Values of band gaps for crystals of space group R3 that contain oxygen

For 10 crystals of space group R3 that contain oxygen, the band gaps were computed with PBEsol using GPAW, and the results are given in the table. The mean atomic mass is not a calculated result but follows directly from the chemical formula.

| crystal | band gap (eV) | mean atomic mass (u) |
|---|---|---|
| Mn2BiSbO6 | 0.000 | 54 |
| Ti2RuBiO6 | 0.000 | 50 |
| Al3GaO6 | 4.702 | 25 |
| ScTi2BiO6 | 0.000 | 45 |
| CdCuSn2O6 | 0.000 | 51 |
| TiWH2O6 | 1.858 | 33 |
| LaInNi2O6 | 0.000 | 47 |
| LaFeBi2O6 | 1.043 | 71 |
| Li2NbBiO6 | 1.387 | 41 |
| Y2ScInO6 | 3.831 | 43 |

There is a general tendency for the band gap to be smaller when the mean atomic mass is higher. The tendency does not hold for LaFeBi2O6 and Ti2RuBiO6: LaFeBi2O6 has the higher mean atomic mass of the two, 71 u against 50 u, but its band gap, 1.043 eV, is larger than that of Ti2RuBiO6, 0.000 eV. A mean band gap of 0.486 eV is found for the 5 crystals that contain bismuth, against 2.078 eV for all others in the table.